# Calculated elastic constant C44, shear modulus, maximum zone-centre phonon frequency without LO shift and Poisson's ratio of crystals of three elements

The following table gives the elastic constant C44, shear modulus, maximum zone-centre phonon frequency without LO shift and Poisson's ratio of 15 crystals of three elements, as calculated with PET-MAD-S 1.6 in UPET.

<table>
<tr><th>crystal</th><th>structure</th><th>C44 (GPa)</th><th>shear modulus (GPa)</th><th>max. phonon at Γ, no LO shift (cm⁻¹)</th><th>Poisson's ratio</th></tr>
<tr><td>CaBe2N2</td><td>P-3m1</td><td>157.1</td><td>143.47</td><td>847.68</td><td>0.1517</td></tr>
<tr><td>Ti2GaC</td><td>R-3m</td><td>91.0</td><td>99.01</td><td>626.89</td><td>0.2122</td></tr>
<tr><td>Cs3RbI4</td><td>Im-3m</td><td>6.7</td><td>8.02</td><td>74.32</td><td>0.2298</td></tr>
<tr><td>Ga2InSb3</td><td>P3m1</td><td>22.2</td><td>24.95</td><td>212.01</td><td>0.2658</td></tr>
<tr><td>In4Sb3P</td><td>P-4m2</td><td>30.4</td><td>22.75</td><td>274.23</td><td>0.2937</td></tr>
<tr><td>ScGaN2</td><td>P3m1</td><td>58.9</td><td>61.39</td><td>643.63</td><td>0.3240</td></tr>
<tr><td>TiIr2W</td><td>P4/mmm</td><td>78.0</td><td>92.56</td><td>269.94</td><td>0.3255</td></tr>
<tr><td>TaVN</td><td>P3m1</td><td>56.5</td><td>88.71</td><td>559.91</td><td>0.3373</td></tr>
<tr><td>ZnSnSe2</td><td>R-3m</td><td>25.4</td><td>22.88</td><td>162.42</td><td>0.3385</td></tr>
<tr><td>Cd2AsCl</td><td>R3m</td><td>8.2</td><td>11.45</td><td>226.01</td><td>0.3490</td></tr>
<tr><td>InAu2Sb</td><td>P-6m2</td><td>26.5</td><td>24.86</td><td>160.00</td><td>0.3654</td></tr>
<tr><td>MgHg4S5</td><td>I-4m2</td><td>20.8</td><td>13.54</td><td>346.16</td><td>0.3860</td></tr>
<tr><td>Al3Ga3Cu2</td><td>P-4m2</td><td>10.6</td><td>20.17</td><td>306.17</td><td>0.3943</td></tr>
<tr><td>Hf3Ge3N8</td><td>R3</td><td>44.4</td><td>23.70</td><td>835.72</td><td>0.4280</td></tr>
<tr><td>Ag2SnBi</td><td>P-6m2</td><td>1.7</td><td>3.63</td><td>128.11</td><td>0.4721</td></tr>
</table>

The elastic constant C44 and the maximum zone-centre phonon frequency without LO shift tended to rise together: where the elastic constant C44 was higher, the maximum zone-centre phonon frequency without LO shift was usually higher as well. A comparison of InAu2Sb and Al3Ga3Cu2 gave a contrary result: InAu2Sb had a higher elastic constant C44 (26.5 GPa, against 10.6 GPa for Al3Ga3Cu2), but its maximum zone-centre phonon frequency without LO shift was lower (160.00 cm⁻¹, against 306.17 cm⁻¹). Averaged over the 4 crystals that contain nitrogen, the maximum zone-centre phonon frequency without LO shift was 721.74 cm⁻¹, compared with 253.30 cm⁻¹ for the remaining crystals.